Minimum direct gap and lattice parameter c across a set of crystals of space group I-42d that contain phosphorus

The table below collects the minimum direct gap and lattice parameter c of 10 crystals of space group I-42d that contain phosphorus, all of them calculated with PBE in GPAW.

```
crystal	minimum direct gap (eV)	c (Å)
AgPN2	2.55	7.5633
MgSnP2	1.20	11.5899
LiPN2	4.64	7.3106
ZnSnP2	0.70	11.4280
MgSiP2	1.38	10.2699
MgGeP2	1.53	10.7547
CdSiP2	1.42	10.5985
ZnSiP2	1.36	10.5488
ZnGeP2	1.17	10.8544
GaAlP2	1.70	11.0607
```

The lattice parameter c broadly moves against the minimum direct gap, so that crystals whose minimum direct gap is larger tend to have a lattice parameter c that is smaller. The tendency does not hold everywhere. Compared with ZnSiP2, GaAlP2 has the larger minimum direct gap (1.70 eV against 1.36 eV) but a lattice parameter c that is larger, 11.0607 Å against 10.5488 Å. Another departure occurs between MgGeP2 and MgSiP2. Here MgGeP2 combines the larger minimum direct gap, 1.53 eV as against 1.38 eV, with a lattice parameter c of 10.7547 Å that is larger than that of MgSiP2 (10.2699 Å). In the series ZnSiP2 10.5488 Å, ZnGeP2 10.8544 Å, ZnSnP2 11.4280 Å, where only one element changes as one moves down a group of the periodic table, the lattice parameter c rises at each step.